## Crystals of three elements, calculated net spin moment per atom and Fermi velocity

The table lists net spin moment per atom and Fermi velocity for 7 crystals of three elements. All values were calculated at the PBE level with FLEUR. We did not relax the structures again here. They had already been relaxed with LDA.

| crystal | net moment per atom (μB) | mean Fermi velocity (×10⁵ m/s) |
|---|---|---|
| CsCeO2 (P4/mmm) | 0.16 | 1.1 |
| La2ScV (Pmm2) | 0.56 | 2.3 |
| VCo2Si (Heusler) | 0.70 | 2.0 |
| Co2RuSi (Heusler) | 0.94 | 2.4 |
| CrCo2Si (Heusler) | 1.00 | 2.0 |
| MnCo2Si (Heusler) | 1.25 | 5.3 |
| Mn2CoPd (Pmmm) | 1.52 | 2.5 |

A higher Fermi velocity mostly goes with a larger net spin moment per atom here. La2ScV breaks the pattern when set beside CrCo2Si. Its Fermi velocity is higher (2.3 ×10⁵ m/s against 2.0 ×10⁵ m/s). Its net spin moment per atom, however, is smaller (0.56 μB against 1.00 μB). The net spin moment per atom ranges from 0.16 μB for CsCeO2 to 1.52 μB for Mn2CoPd.